This table covers 11 crystals that contain rubidium and gives electronic permittivity, static permittivity, mean nearest-neighbour distance and band gap for each. The values come from PBEsol calculations run in the unnamed code. Calculated with PBEsol, band gaps tend to come out smaller than in measurements.

```
crystal               structure  electronic relative permittivity  static relative permittivity  mean nearest-neighbour distance (Å)  band gap (eV)
RbBF4                      Cmcm                             1.729                             4                                 1.64            7.6
RbMgF3         cubic perovskite                             2.254                             6                                 2.20            7.1
CsRbSnCl6                 F-43m                             2.968                             7                                 2.71            2.5
CsRbBrCl                   P4mm                             2.995                             8                                 3.48            4.4
RbInS2                   I4/mcm                             4.936                             9                                 2.72            2.2
Cs3Rb3IBr2Cl3              Cmm2                             3.055                             9                                 3.47            4.1
CsRbH2                   P4/mmm                             3.128                            11                                 3.06            1.9
RbNbO3                     P4mm                             4.255                            30                                 2.08            1.7
Rb2KNb3O9                  P3m1                             5.412                            31                                 2.07            2.3
RbKBi2F8                   P2/m                             2.722                            36                                 2.38            4.6
RbK2Nb3O9                  P3m1                             5.476                            37                                 2.07            2.3
```

No crystal in the table exceeds RbBF4 in band gap, at 7.6 eV. None falls below RbNbO3, at 1.7 eV. Sort the rows by electronic permittivity, and the band gap mostly falls. Compare RbK2Nb3O9 with RbNbO3. The electronic permittivity is 5.476 for RbK2Nb3O9 and 4.255 for RbNbO3. The band gap is 2.3 eV and 1.7 eV. So RbK2Nb3O9 has the higher electronic permittivity and yet the larger band gap. Averaged over the 3 crystals that contain fluorine, the band gap is 6.4 eV. Over all other crystals it is 2.7 eV.